This table gives the change in volume per atom, gap between filled and empty levels and distance to the site's neighbours of 8 point defects in crystals that contain magnesium. Every value was computed with PBEsol using the unnamed code.

| crystal | crystal structure | defect | change in volume (%) | gap between filled and empty levels (eV) | mean distance to neighbours (Å) |
|---|---|---|---|---|---|
| MgCd2Hg2Te5 | I-4m2 | Bi-doped, cell of 30 atoms | 0.4 | 0.000 | 2.815 |
| MgZn7O8 | Amm2 | Al-doped, cell of 32 atoms | −0.1 | 0.000 | 1.803 |
| MgZn2Hg2Te5 | I-4m2 | Au-doped, cell of 50 atoms | −0.7 | 0.000 | 2.708 |
| Mg2InSbN4 | Pmn2_1 | Ga-doped, cell of 64 atoms | 0.1 | 0.000 | 1.979 |
| Mg4ZnO5 | C2/m | Cu-doped, cell of 50 atoms | 0.0 | 0.197 | 2.126 |
| Mg2PN3 | Cmc2_1 | 12.5% Sb | 4.9 | 0.385 | 2.445 |
| MgZn3O4 | Cm | Sn-doped, cell of 48 atoms | 2.1 | 0.566 | 2.180 |
| MgO2 | Pa-3 | Br-doped, cell of 48 atoms | 4.2 | 1.059 | 2.192 |

Splitting the table, the 4 crystals that contain oxygen average 0.455 eV in gap between filled and empty levels, while the others average 0.096 eV. As a rule, though not always, the entries with a larger change in volume per atom also show a larger gap between filled and empty levels. For Bi-doped MgCd2Hg2Te5 (change in volume per atom 0.4 %, gap between filled and empty levels 0.000 eV) and Cu-doped Mg4ZnO5 (change in volume per atom 0.0 %, gap between filled and empty levels 0.197 eV), the tendency fails: the larger change in volume per atom belongs to Bi-doped MgCd2Hg2Te5, yet its gap between filled and empty levels is smaller.